Calculated minimum direct gaps of crystals of three elements

For 10 crystals of three elements, the table reports minimum direct gaps as obtained from calculations with HSE06. These calculations were carried out in the unnamed plane-wave code. Before these calculations, all structures had been relaxed with PBE. Unlike the other columns, the mean atomic mass comes from the formula alone.

```
crystal  structure  mean atomic mass (u)  minimum direct gap (eV)
HgPbS2      I4/mcm                117.98                     0.63
HfCdO3          Cm                 67.78                     3.71
HfSnO4        R-3m                 60.20                     4.19
ZrHfO4        Pmmn                 55.62                     5.83
Rb2PtF6      P-3m1                 53.33                     4.80
WTeO6         P4mm                 50.93                     2.63
YScO3          R32                 36.37                     6.20
Al5P3N2        R3m                 25.58                     0.66
Na3VO4       I-42m                 22.99                     5.62
B2PN          P3m1                 16.65                     1.80
```

No systematic trend links the mean atomic mass to the minimum direct gap in this set. YScO3 shows the largest minimum direct gap in the table, with 6.20 eV. HgPbS2 lies at the other end, with 0.63 eV. The 6 crystals that contain oxygen have a mean minimum direct gap of 4.70 eV. The remaining crystals average 1.97 eV.